This page collects the lattice parameter c, elastic constant C11, Debye temperature and elastic constant C12 of 10 crystals of space group P-31m, as calculated with PBEsol in VASP.

| crystal | c (Å) | C11 (GPa) | elastic Debye temperature (K) | C12 (GPa) |
|---|---|---|---|---|
| La2MoO6 | 4.52 | 241 | 361.48 | 166 |
| Ti2N | 4.72 | 378 | 659.95 | 136 |
| GeSb2O6 | 4.86 | 250 | 412.84 | 128 |
| CdAs2O6 | 4.89 | 325 | 491.15 | 143 |
| Ta6CN2 | 4.91 | 477 | 427.03 | 203 |
| SnSb2O6 | 5.22 | 229 | 373.58 | 118 |
| SrPt2O6 | 5.25 | 198 | 301.72 | 121 |
| Ta2PbO6 | 5.28 | 242 | 315.46 | 126 |
| Nb6C5N | 5.32 | 571 | 636.05 | 184 |
| PbSb2O6 | 5.37 | 227 | 351.30 | 113 |

There is a general tendency here: where the elastic constant C11 is higher, the elastic constant C12 is usually higher as well. One exception is Ti2N against La2MoO6: Ti2N has the higher elastic constant C11 (378 GPa against 241 GPa), yet its elastic constant C12 is lower, at 136 GPa compared with 166 GPa. Replacing one element by the one below it in its group gives the series GeSb2O6 128 GPa, SnSb2O6 118 GPa, PbSb2O6 113 GPa, and the elastic constant C12 drops each time. In this set, PbSb2O6 has the lowest elastic constant C12, at 113 GPa, and Ta6CN2 the highest elastic constant C12, at 203 GPa.